### Calculated band gaps of crystals that contain sodium

We look at the band gaps of 8 crystals that contain sodium. The numbers are calculated, not measured. The method is SCAN, and the program is GPAW 26.7.0. Before these calculations, all structures had been relaxed with r2SCAN. Note the difference in origin: the mean atomic mass is set by the formula, while the other values are calculated.

```
crystal            mean atomic mass (u)  band gap (eV)
NaAuAs (P6_3/mmc)                    98          0.000
NaAgAs (P6_3/mmc)                    69          0.000
NaTl2RhF6 (Fm-3m)                    65          2.410
Na2LiTaSe3S (Cm)                     63          3.044
NaCuAs (P6_3/mmc)                    54          0.000
NaBiF4 (R-3m)                        51          4.776
Na2PtH6 (Fm-3m)                      27          3.970
NaPF4 (R-3m)                         22          3.408
```

The 3 crystals that contain arsenic have a mean band gap of 0.000 eV. The others have a mean of 3.522 eV. The mean atomic mass and the band gap tend to move in opposite directions. A higher mean atomic mass mostly comes with a smaller band gap.

NaTl2RhF6 and NaCuAs do not fit the tendency. NaTl2RhF6 has a higher mean atomic mass (65 u, against 54 u for NaCuAs). Its band gap is larger all the same (2.410 eV, against 0.000 eV). We see the same break with NaBiF4 and NaPF4. For NaBiF4, the mean atomic mass is 51 u. For NaPF4, it is 22 u. So NaBiF4 has the higher mean atomic mass of the two. Still, its band gap is larger: 4.776 eV for NaBiF4 and 3.408 eV for NaPF4.